# A comparison of films with (001) faces by ionisation energy and minimum direct gap

I used VASP with HSE06 to calculate the ionisation energy and minimum direct gap for 10 films with (001) faces. The table gives the values I obtained. For the geometry of each crystal I used structures relaxed earlier with LDA.

\begin{tabular}{lrrrr}
\hline
crystal & crystal structure & film & ionisation energy (eV) & minimum direct gap (eV) \\
\hline
Sc2AlN3(001) & Cmcm & 8.7 Å & 4.13 & 1.804 \\
PbS(001) & – & 15 Å, Pb at the surface & 4.39 & 1.114 \\
Cd2Pb3S5(001) & – & 15 Å, Cd at the surface & 4.96 & 1.214 \\
CdS(001) & rock salt & 16.2 Å & 5.58 & 2.482 \\
BaSrSnO4(001) & – & 13 Å, Sr at the surface & 5.61 & 4.235 \\
MgO(001) & – & 8 Å, O at the surface & 6.30 & 4.960 \\
TiO2(001) & P4\_2/mnm & 8.8 Å & 7.30 & 4.101 \\
RbAgF2(001) & – & 11 Å, Ag at the surface & 7.70 & 4.510 \\
AgTcO4(001) & I4\_1/a & 11.1 Å & 7.79 & 2.315 \\
SiO2(001) & P4\_12\_12 & 6.9 Å & 9.15 & 5.402 \\
\hline
\end{tabular}

In general I found that a larger minimum direct gap goes together with a higher ionisation energy, but not in every case. For BaSrSnO4(001) and AgTcO4(001), the relation is reversed. The minimum direct gap of BaSrSnO4(001) is larger (4.235 eV against 2.315 eV), but its ionisation energy is lower (5.61 eV against 7.79 eV). I found the largest minimum direct gap for SiO2(001), at 5.402 eV, while the smallest belongs to PbS(001), at 1.114 eV. The mean minimum direct gap is 1.603 eV among the 3 crystals that contain sulfur and 3.904 eV among those that do not.